Worked example: band gaps of crystals that contain nitrogen

For 13 crystals that contain nitrogen, the band gaps are given in the following table. The values were obtained from calculations with G0W0@PBEsol in VASP. A different method, PBE, had been used to relax the crystal structures before these calculations were made. The mean atomic mass is not calculated in the same way as the other columns. It is obtained from the formula alone.

| crystal | structure | band gap (eV) | mean atomic mass (u) |
|---|---|---|---|
| YInN2 | P4/nmm | 1.3 | 57.94 |
| ZrGeN2 | R-3m | 0.4 | 47.97 |
| Y3Sc2InN6 | P3m1 | 1.2 | 46.29 |
| GaInBN3 | P3m1 | 1.6 | 39.56 |
| YScAlGaN4 | P2/m | 1.4 | 35.82 |
| SiGe3N4O2 | P1 | 5.0 | 33.40 |
| YSc2AlN4 | P2/m | 1.1 | 32.73 |
| Ca2NCl | P-3m1 | 3.3 | 32.40 |
| ZnSiN2 | R3m | 1.8 | 30.37 |
| SiGeN2O | P2_1 | 5.7 | 28.95 |
| GaAl3N4 | P3m1 | 4.6 | 25.84 |
| Al3BN4 | Pm | 5.8 | 18.47 |
| AlBN2 | P-6m2 | 3.9 | 16.45 |

For Al3BN4, the band gap is largest in the table, at 5.8 eV. For ZrGeN2, it is smallest, at 0.4 eV. In general, the mean atomic mass tends to be lower where the band gap is larger. This is a tendency, not a strict rule.

An exception to this tendency is formed by GaInBN3 and YSc2AlN4. The band gap of GaInBN3 is larger (1.6 eV against 1.1 eV), yet its mean atomic mass (39.56 u) is higher than that of YSc2AlN4 (32.73 u). When the mean band gap is taken separately, 1.2 eV is obtained for the 4 crystals that contain yttrium and 3.6 eV for the others.